Below are the electron affinity, ionisation energy and band gap of 11 films that contain sodium, all calculated with LDA in VASP 6.6.1. The crystal structures were relaxed with PBEsol before these calculations.

```
crystal,crystal structure,film,electron affinity (eV),ionisation energy (eV),band gap (eV)
NaAsF6(001),Fm-3m,8.1 Å,5.05,10.2,5.12
Na2CdSnTe4(100),I-42m,12.3 Å,4.94,5.7,0.74
Na3Bi(10-10),P6_3/mmc,4.7 Å,2.74,2.9,0.20
NaLi5P2(11-20),P3m1,10.8 Å,2.49,3.6,1.14
NaInSe2(11-20),R-3m,7.9 Å,3.93,5.6,1.71
NaBiS2(11-20),R-3m,6.0 Å,4.28,4.7,0.45
NaVO3(001),C2/c,11.1 Å,4.25,7.2,2.90
NaLaO2(11-20),R-3m,7.3 Å,1.56,4.0,2.46
NaScO2(11-20),R-3m,9.4 Å,1.76,4.9,3.13
NaTaO3(11-20),R3c,11.0 Å,3.90,6.9,2.95
Na4SnS4(001),P-42_1c,13.9 Å,4.14,6.1,1.95
```

There is a tendency for a higher ionisation energy to come with a larger band gap. Against this, Na2CdSnTe4(100) has a higher ionisation energy than NaLaO2(11-20) (5.7 eV against 4.0 eV), while its band gap is smaller: 0.74 eV against 2.46 eV. Likewise, Na4SnS4(001) has a higher ionisation energy than NaScO2(11-20), 6.1 eV against 4.9 eV, but a smaller band gap, 1.95 eV against 3.13 eV.